### Table of mean nearest-neighbour distance and surface energy for a set of films that contain cadmium

For this screening we calculated the mean nearest-neighbour distance and surface energy of 13 films that contain cadmium using SevenNet-l3i5+D3(BJ) as implemented in SevenNet 0.13.0, and the results are collected in the table.

<table>
<tr><th>crystal</th><th>crystal structure</th><th>film</th><th>mean nearest-neighbour distance (Å)</th><th>surface energy (J/m²)</th></tr>
<tr><td>BaCd2As2(10-11)</td><td>P-3m1</td><td>10.4 Å</td><td>2.81</td><td>0.8</td></tr>
<tr><td>CdTe(110)</td><td>zinc blende</td><td>7.0 Å</td><td>2.80</td><td>0.4</td></tr>
<tr><td>SrCd2P2(0001)</td><td>P-3m1</td><td>7.3 Å</td><td>2.69</td><td>0.7</td></tr>
<tr><td>ZnCdTe2(11-20)</td><td>R3m</td><td>6.6 Å</td><td>2.66</td><td>0.4</td></tr>
<tr><td>BeCdHgTe3(11-20)</td><td>P3m1</td><td>8.9 Å</td><td>2.60</td><td>0.3</td></tr>
<tr><td>CdS(11-20)</td><td>wurtzite</td><td>4.2 Å</td><td>2.47</td><td>0.5</td></tr>
<tr><td>Cd3Br4F2(100)</td><td>I4/mmm</td><td>12.2 Å</td><td>2.43</td><td>0.2</td></tr>
<tr><td>MgZnCdO3(100)</td><td>P2_1/m</td><td>11.0 Å</td><td>2.09</td><td>2.0</td></tr>
<tr><td>Zn2CdO3(010)</td><td>Imm2</td><td>20.0 Å</td><td>2.00</td><td>1.1</td></tr>
<tr><td>CdPdO3(010)</td><td>Cc</td><td>21.3 Å</td><td>2.00</td><td>0.6</td></tr>
<tr><td>Zn3CdO4(11-20)</td><td>P3m1</td><td>6.7 Å</td><td>1.96</td><td>1.0</td></tr>
<tr><td>CdAs2O6(11-20)</td><td>P-31m</td><td>4.9 Å</td><td>1.81</td><td>1.0</td></tr>
<tr><td>CdSiO3(100)</td><td>C2/m</td><td>20.2 Å</td><td>1.76</td><td>0.3</td></tr>
</table>

Sorting by surface energy leaves the mean nearest-neighbour distance without a clear pattern. The mean surface energy is 1.1 J/m² among the 4 crystals that contain zinc and 0.5 J/m² among the rest. At the top of the range, the surface energy of MgZnCdO3(100) is highest, at 2.0 J/m². At the bottom sits Cd3Br4F2(100), with 0.2 J/m².